Computed band gap and effective hole mass for crystals of three elements

Listed below are 10 crystals of three elements with their band gap and effective hole mass, each worked out in GPAW with PBE+D3.

```json
[
  {"crystal": "Zn2TeS", "structure": "R3m", "band gap (eV)": 0.4, "hole mass (mₑ)": 0.21},
  {"crystal": "CsGeI3", "structure": "R3m", "band gap (eV)": 0.8, "hole mass (mₑ)": 0.14},
  {"crystal": "CsGeBr3", "structure": "R3m", "band gap (eV)": 1.0, "hole mass (mₑ)": 0.13},
  {"crystal": "Al2InP3", "structure": "P3m1", "band gap (eV)": 1.3, "hole mass (mₑ)": 0.31},
  {"crystal": "CdHgI4", "structure": "P-4m2", "band gap (eV)": 1.6, "hole mass (mₑ)": 0.62},
  {"crystal": "GaAlP2", "structure": "P3m1", "band gap (eV)": 1.6, "hole mass (mₑ)": 0.32},
  {"crystal": "Ca2PI", "structure": "R-3m", "band gap (eV)": 1.6, "hole mass (mₑ)": 0.68},
  {"crystal": "AlInO3", "structure": "R-3c", "band gap (eV)": 2.1, "hole mass (mₑ)": 1.67},
  {"crystal": "Na3I2Cl", "structure": "P-3m1", "band gap (eV)": 3.4, "hole mass (mₑ)": 0.82},
  {"crystal": "BaClF", "structure": "P4/nmm", "band gap (eV)": 5.4, "hole mass (mₑ)": 1.82}
]
```

The effective hole mass and the band gap mostly go up together in this table: a larger effective hole mass usually comes with a larger band gap. Not every crystal fits, though. Zn2TeS has a larger effective hole mass than CsGeBr3 (0.21 mₑ against 0.13 mₑ), yet a smaller band gap (0.4 eV against 1.0 eV). No crystal here goes above the effective hole mass of BaClF, which is 1.82 mₑ, or below that of CsGeBr3, which is 0.13 mₑ.